For 11 crystals that contain gallium, the table gives the elastic constant C11 and formation energy. These are calculated values, obtained with SevenNet-0 in SevenNet. Keep in mind that such calculations say nothing about whether every one of these crystals can be made, and some are known only from theory.

```
crystal            structure  C11 (GPa)  formation energy (eV/atom)
Li2GaBC2               P-6m2      210.3                      0.2959
GaB3Sb2As2              P3m1      150.7                      0.1528
GaFe6Bi                P-6m2      139.2                      0.0773
GaAg2Pt                F-43m      113.3                     -0.1833
Ga2SbAs                P-4m2       70.5                     -0.2248
Ga7As2P5                 R3m      107.9                     -0.4005
AlGa3In2N6              P3m1      262.1                     -0.4051
GaInS3                   R3c       64.6                     -0.4836
GaInS3              P6_3/mmc       89.0                     -0.4927
ScGaO3      cubic perovskite      227.9                     -1.5118
Sc2GaInO6              P-3m1      238.8                     -2.5107
```

Of all the crystals listed, Li2GaBC2 has the highest formation energy (0.2959 eV/atom) and Sc2GaInO6 the lowest (-2.5107 eV/atom). Knowing the elastic constant C11 of a crystal here tells you little about its formation energy. The mean formation energy is -0.9730 eV/atom for the 4 crystals that contain indium and -0.2563 eV/atom for all others.